Using rSCAN in GPAW, we calculated the Fermi velocity and density of states near the Fermi level of 8 crystals of the Cu3Au type, and the results are collected in the table below. Before any of these values were calculated, the structures were relaxed using PBE. The figure for mean atomic mass is no product of the calculations: the formula fixes it.

| crystal | mean Fermi velocity (×10⁵ m/s) | DOS within 0.2 eV of the Fermi level (states/eV per atom) | mean atomic mass (u) |
|---|---|---|---|
| Ni3Sb | 2.7 | 0.9 | 74 |
| GaNi3 | 3.0 | 0.6 | 61 |
| VZn3 | 3.7 | 0.5 | 62 |
| TiZn3 | 3.8 | 0.8 | 61 |
| FeNi3 | 3.9 | 0.6 | 58 |
| Zn3Mo | 5.0 | 0.2 | 73 |
| NbZn3 | 5.6 | 0.3 | 72 |
| MnZn3 | 6.7 | 0.5 | 63 |

- Of all the crystals here, MnZn3 has the highest Fermi velocity, at 6.7 ×10⁵ m/s, and Ni3Sb the lowest Fermi velocity, at 2.7 ×10⁵ m/s.
- On the whole, crystals with a higher Fermi velocity have a lower density of states near the Fermi level, though the rule is not strict.
- The comparison of FeNi3 with VZn3 goes against the trend. With 3.9 ×10⁵ m/s to 3.7 ×10⁵ m/s, FeNi3 has the higher Fermi velocity, but with 0.6 states/eV per atom to 0.5 states/eV per atom, its density of states near the Fermi level is the higher of the two.
- Averaged over the 5 crystals that contain zinc, the Fermi velocity is 5.0 ×10⁵ m/s. For the others, it is 3.2 ×10⁵ m/s.